The table gives the product of resistivity and mean free path and Drude plasma energy calculated for 12 elemental crystals. The calculations were performed with SIESTA 5.4.2 at the optB88-vdW level.

```
crystal  structure  resistivity × mean free path (×10⁻¹⁶ Ω m²)  Drude plasma energy (eV)
Pt             fcc                                        3.65                     8.359
Zn             hcp                                        9.53                     9.088
Ir             hcp                                        3.88                     9.156
Mo             bcc                                        5.85                     8.723
Re             fcc                                        4.36                     9.652
Cd             hcp                                        9.44                     8.589
Li             bcc                                        9.32                     6.777
Ta             bcc                                        4.17                     8.969
Na             bcc                                       13.75                     6.270
Pt             hcp                                        4.04                     7.815
Cu             fcc                                        6.68                     9.231
Ru             hcp                                        4.63                     8.641
```

No clear relation between the product of resistivity and mean free path and the Drude plasma energy is apparent in this table.